Density of states near the Fermi level and Fermi velocity for a set of crystals of space group P4/mmm

We calculated the density of states near the Fermi level and Fermi velocity for 13 crystals of space group P4/mmm and collected the results in the table below. The method was LDA, and the program was Elk 10.4.9. As a first step, done beforehand, the crystal structures had been relaxed with PBEsol. The mean atomic mass in the table was not a result of the calculations. It followed directly from the chemical formula.

| crystal | DOS within 0.2 eV of the Fermi level (states/eV per atom) | mean Fermi velocity (×10⁵ m/s) | mean atomic mass (u) |
|---|---|---|---|
| InPbSe2 | 0.32 | 5.93 | 119.99 |
| In2PN | 0.41 | 5.22 | 68.66 |
| Al2PtRh | 0.40 | 6.25 | 87.99 |
| TaVN2 | 0.74 | 4.89 | 64.98 |
| InPbTe2 | 0.41 | 5.58 | 144.31 |
| LiYAg2 | 0.65 | 5.55 | 77.90 |
| ZrTiN2 | 0.41 | 7.44 | 41.78 |
| InPbO2 | 0.30 | 5.09 | 88.50 |
| AlIr2W | 0.25 | 7.78 | 148.82 |
| AgRu | 1.39 | 3.73 | 104.47 |
| Ta2CuW | 0.85 | 3.28 | 152.32 |
| Al2Ir | 0.32 | 8.56 | 82.06 |
| InPbS2 | 0.29 | 6.19 | 96.53 |

When we sorted the crystals by Fermi velocity, the density of states near the Fermi level mostly went the other way: where the Fermi velocity was higher, the density of states near the Fermi level was usually lower. The trend breaks for ZrTiN2 and InPbO2. Although the Fermi velocity of ZrTiN2 is higher (7.44 ×10⁵ m/s, compared with 5.09 ×10⁵ m/s for InPbO2), the density of states near the Fermi level of ZrTiN2 is higher (0.41 states/eV per atom, compared with 0.30 states/eV per atom). It was also useful to average by group. For the 5 crystals that contain indium, the mean density of states near the Fermi level came to 0.35 states/eV per atom, compared with 0.63 states/eV per atom for the remaining crystals. We then looked at a series in which one element moved down its group while the rest stayed the same: InPbO2 0.30 states/eV per atom, InPbS2 0.29 states/eV per atom, InPbSe2 0.32 states/eV per atom, InPbTe2 0.41 states/eV per atom. Here the density of states near the Fermi level went up at some steps and down at others.